### Computed values of band gap, electron affinity and ionisation energy for films that contain oxygen

Listed here are the band gap, electron affinity and ionisation energy of 15 films that contain oxygen, each value calculated with PBE+D3(BJ) in VASP. I had relaxed the crystal structures with PBEsol before these calculations.

```
crystal         crystal structure    film  band gap (eV)  electron affinity (eV)  ionisation energy (eV)
SiGeO4(010)                  Cmmm  12.3 Å           2.22                   5.531                    7.75
GeSnO4(001)                P2_1/c   9.8 Å           0.87                   6.632                    7.50
KClO4(001)                   Pnma  10.9 Å           5.59                   1.856                    7.45
Sn3PbO8(010)                 Cmmm  10.3 Å           0.33                   6.843                    7.17
SiGeN2O(100)                 P2_1  19.2 Å           2.99                   3.811                    6.80
AlInO3(11-20)                 R3c  10.3 Å           1.89                   4.702                    6.60
CdBiBrO2(010)              P2_1/m   8.4 Å           2.88                   3.407                    6.28
Li2AlGaO4(010)               C2/m   7.1 Å           2.69                   3.097                    5.78
Li3SbO4(100)               I4/mmm  10.4 Å           1.78                   3.986                    5.76
Cd2SnO4(010)                 Pbam   5.0 Å           0.95                   4.684                    5.63
SrMgO2(001)                  Pnma  16.3 Å           2.86                   2.608                    5.47
Ag2O(111)                   Pn-3m   5.4 Å           0.73                   4.566                    5.30
ZnO(001)                rock salt   6.4 Å           0.76                   4.272                    5.03
Bi2SO2(101)                I4/mmm  10.9 Å           1.70                   3.009                    4.71
Bi2O3(0001)                  R-3c   4.6 Å           1.94                   2.619                    4.56
```

Of the crystals listed, KClO4(001) has the largest band gap (5.59 eV) and Sn3PbO8(010) the smallest band gap (0.33 eV). Crystals with a larger electron affinity mostly have a smaller band gap.

One deviation concerns SiGeO4(010) and ZnO(001): with 5.531 eV against 4.272 eV, SiGeO4(010) has the larger electron affinity, yet its band gap, 2.22 eV, is larger than the 0.76 eV of ZnO(001). The same break occurs between SiGeN2O(100) and Bi2O3(0001), too. In my data SiGeN2O(100) has an electron affinity of 3.811 eV and Bi2O3(0001) one of 2.619 eV, so the electron affinity of SiGeN2O(100) is larger. Even so, the band gap of SiGeN2O(100) comes out at 2.99 eV, which is larger than the 1.94 eV of Bi2O3(0001). I split the table into the 3 crystals that contain tin and the others. The mean band gap is 0.72 eV for the first group and 2.34 eV for the second.